CP2K 2026.2 calculations with LDA supplied the effective hole mass, band gap and effective electron mass of the 8 crystals that contain aluminium tabulated below. The crystal structures had been relaxed with r2SCAN before these calculations. Only the formula is needed for the mean atomic mass, which is therefore not a result of the calculations.

```
crystal     structure  hole mass (mₑ)  mean atomic mass (u)  band gap (eV)  electron mass (mₑ)
AlHO2            Pa-3           1.083                 15.00            5.5               0.381
LaAl2BiO6      P4/nbm           1.019                 49.78            2.7               0.561
AlGa2In2P5        R3m           0.199                 55.09            0.6               0.082
YAl4Ga3N8          Cm           3.190                 32.38            2.3               0.256
Al6Sb3As2P         Cm           0.224                 59.00            0.6               0.120
Al5InN6          P3m1           0.782                 27.81            1.5               0.401
Sc7AlN8          Fmm2           0.363                 28.36            0.5               0.408
Sc3Al3B2N8         Pm           1.440                 21.84            2.0               0.523
```

Crystals with a larger band gap tend to have a larger effective hole mass as well. Compared with YAl4Ga3N8, AlHO2 has a larger band gap, 5.5 eV against 2.3 eV. Even so, its effective hole mass of 1.083 mₑ is smaller than that of YAl4Ga3N8, 3.190 mₑ. In the comparison of LaAl2BiO6 with Sc3Al3B2N8, too, the tendency does not hold. With 2.7 eV, LaAl2BiO6 has the larger band gap of the two (Sc3Al3B2N8: 2.0 eV), yet its effective hole mass of 1.019 mₑ is smaller than the 1.440 mₑ found for Sc3Al3B2N8.